The table below lists the formation energy, volume per atom and bulk modulus of 9 crystals that contain yttrium, all calculated with PET-OMat-S in UPET.

```
crystal,structure,formation energy (eV/atom),volume per atom (Å³),bulk modulus (GPa)
YSc6InN8,C2/m,-1.6280,12.146,183.6
Y2Sc3N5,R-3m,-1.8479,12.797,173.3
YSc2InN4,Pmmm,-1.3049,12.753,170.2
LaYNi2C4,Pmm2,-0.3368,13.111,144.8
Y2Sc3In3N8,Pm,-1.0395,12.929,162.8
YScIn2N4,Pmm2,-0.7827,13.100,157.6
YSc2AlIn2N6,Cm,-1.0146,14.857,125.5
Y4MnFe3Si4,P-4m2,-0.6280,17.881,82.9
Y2Sc2InN5,C2/m,-1.4143,13.130,165.2
```

There is a general tendency in the table for a larger volume per atom to go with a lower bulk modulus, although it does not hold for every pair. Y2Sc2InN5 goes against this: its volume per atom is larger than that of YScIn2N4 (13.130 Å³ against 13.100 Å³), yet its bulk modulus is higher (165.2 GPa against 157.6 GPa). For volume per atom, the extremes are Y4MnFe3Si4 at 17.881 Å³ and YSc6InN8 at 12.146 Å³, the former being the largest and the latter the smallest in the set.

Whether every crystal here can actually be made is not something these calculations tell us. Some are known only on paper.